This page collects calculated lattice parameter a and density for 14 crystals with the fluorite structure that contain hydrogen. The calculations used r2SCAN as implemented in VASP.

```
crystal  a (Å)  density (g/cm³)
VH2       4.19              4.8
TaH2      4.52             13.2
ErH2      5.16              8.2
MgH2      4.71              1.7
AcH2      5.91              7.4
TiH2      4.41              3.9
NbH2      4.55              6.7
LuH2      4.99              9.5
PbH2      5.61              7.9
HfH2      4.69             11.6
YH2       5.20              4.3
TbH2      5.26              7.4
BaH2      6.33              3.7
CaH2      5.42              1.8
```

The density is highest for TaH2 and lowest for MgH2, with values of 13.2 g/cm³ and 1.7 g/cm³. Knowing the density of a crystal in this table says little about its lattice parameter a. Going down the group, the density rises at each step: VH2 4.8 g/cm³, NbH2 6.7 g/cm³, TaH2 13.2 g/cm³.